The values in the following table are the mean nearest-neighbour distance and density of 8 crystals that contain mercury. I obtained them from r2SCAN calculations carried out in VASP.

| crystal | mean nearest-neighbour distance (Å) | density (g/cm³) |
|---|---|---|
| YHg2 (P6/mmm) | 2.979 | 11.30 |
| Hg5Te4Se (Imm2) | 2.776 | 7.70 |
| CaHgBiF (P4/nmm) | 2.735 | 8.38 |
| NiHg4 (Im-3m) | 2.641 | 12.61 |
| MgHgSe2 (R3m) | 2.603 | 5.70 |
| GaCuHg2Se3S (P1) | 2.413 | 6.79 |
| Cu2HgGeS4 (I-4) | 2.310 | 5.49 |
| Cu2HgSiS4 (I-42m) | 2.239 | 5.23 |

Of the crystals listed, YHg2 has the largest mean nearest-neighbour distance, 2.979 Å, and Cu2HgSiS4 the smallest, 2.239 Å. I see a general tendency for the density to be higher in crystals whose mean nearest-neighbour distance is larger. Hg5Te4Se has a larger mean nearest-neighbour distance than NiHg4 (2.776 Å against 2.641 Å), yet its density is lower: 7.70 g/cm³ against 12.61 g/cm³.